# Computed substitution energy, distance to the site's neighbours and change in volume per atom of point defects in crystals that contain aluminium

For 9 point defects in crystals that contain aluminium, we calculated the substitution energy, distance to the site's neighbours and change in volume per atom with PET-MAD-S 1.6, using UPET. The results are given below.

```
crystal  crystal structure                                                                 defect  substitution energy (eV)  mean distance to neighbours (Å)  change in volume (%)
Ti2AlN            P6_3/mmc                                             Bi-doped, cell of 32 atoms                      5.32                           2.7283                 3.957
Al4GaP5                R3m                                             Cd-doped, cell of 30 atoms                      1.77                           2.5123                 1.607
Al2SbP                Ima2                                             As-doped, cell of 32 atoms                      0.08                           2.4970                 0.693
Al3Pd2                C2/m  Au-doped, −1.5% biaxial strain in the (11-20) plane, cell of 30 atoms                      0.93                           2.7145                 0.421
AlAu4                 R-3m                                             Ga-doped, cell of 35 atoms                      0.56                           2.8401                 0.220
Al2SbAs              P-4m2                                             Ge-doped, cell of 32 atoms                      1.04                           2.5819                 0.000
Nb3Al8                C2/m                                             Ge-doped, cell of 33 atoms                      0.15                           2.8271                −0.002
Nb3Al                Pm-3n                                             Si-doped, cell of 32 atoms                     −0.75                           2.8587                −0.575
BaAl4               I4/mmm                                             Si-doped, cell of 25 atoms                     −0.11                           2.6424                −1.147
```

Where the substitution energy is higher, the change in volume per atom is usually larger too. Compared with As-doped Al2SbP, Ge-doped Al2SbAs has a higher substitution energy (1.04 eV against 0.08 eV) but a smaller change in volume per atom (0.000 % against 0.693 %), contrary to the trend. Bi-doped Ti2AlN has the highest substitution energy in the table, and Si-doped Nb3Al has the lowest substitution energy. Each defect is neutral, and its energy refers to exchange of atoms with the pure elements.